### Calculated formation energy and maximum atomic spin moment of crystals of space group C2/c

The table lists 11 crystals of space group C2/c with their formation energy and maximum atomic spin moment. We calculate all values with PBE+U in VASP 6.6.1.

```
crystal      formation energy (eV/atom)  max. spin moment of an atom (μB)
Cs2Rb2Cr2O5                      −1.770                              2.80
Cs4CrO4                          −1.790                              1.98
K3CrGe2O7                        −2.100                              2.92
Na3NiP2O8                        −2.341                              1.78
Sr3CrPdO6                        −2.403                              3.66
Sr3FeGe2O8                       −2.636                              3.74
Mg2Nb2CoO8                       −2.813                              2.74
CaFeCuF7                         −2.849                              4.41
SrCrFeF7                         −3.241                              3.77
BaCrFeF7                         −3.264                              3.77
BaMn2F7                          −3.275                              4.32
```

Crystals with a higher formation energy mostly have a smaller maximum atomic spin moment. An exception is Cs2Rb2Cr2O5 against Na3NiP2O8. Its formation energy is higher (−1.770 eV/atom against −2.341 eV/atom), yet its maximum atomic spin moment is larger (2.80 μB against 1.78 μB). The 4 crystals that contain fluorine have a mean formation energy of −3.157 eV/atom. The others have a mean of −2.265 eV/atom.